# Table of band gaps for crystals that contain sulfur

For 9 crystals that contain sulfur, band gaps were calculated with PW91 using Elk 10.4.9. The results are given below. The geometries are those obtained from an earlier relaxation with PBEsol. Mean atomic mass is listed for reference. It is determined by the formula and not by the calculations.

```
crystal,band gap (eV),mean atomic mass (u)
CaS (rock salt),2.288,36.07
Li2YBiS4 (C2/m),2.032,55.00
ZnS (zinc blende),2.204,48.72
CdS (zinc blende),1.099,72.23
BaCu2S2 (I4/mmm),0.457,65.71
Ba2SeS (P4/mmm),2.034,96.42
Li2LuBiS4 (C2/m),2.009,65.76
MgS (rock salt),2.835,28.18
KYS2 (R-3m),2.280,48.03
```

Of all entries, MgS has the largest band gap, 2.835 eV, and BaCu2S2 the smallest, 0.457 eV. On the whole, mean atomic mass decreases as band gap increases. Entries with a larger band gap mostly show a lower mean atomic mass. Compare Ba2SeS (band gap 2.034 eV, mean atomic mass 96.42 u) with BaCu2S2 (band gap 0.457 eV, mean atomic mass 65.71 u). Here the crystal with the larger band gap has the higher mean atomic mass. Band gaps calculated with PW91 are usually smaller than measured ones.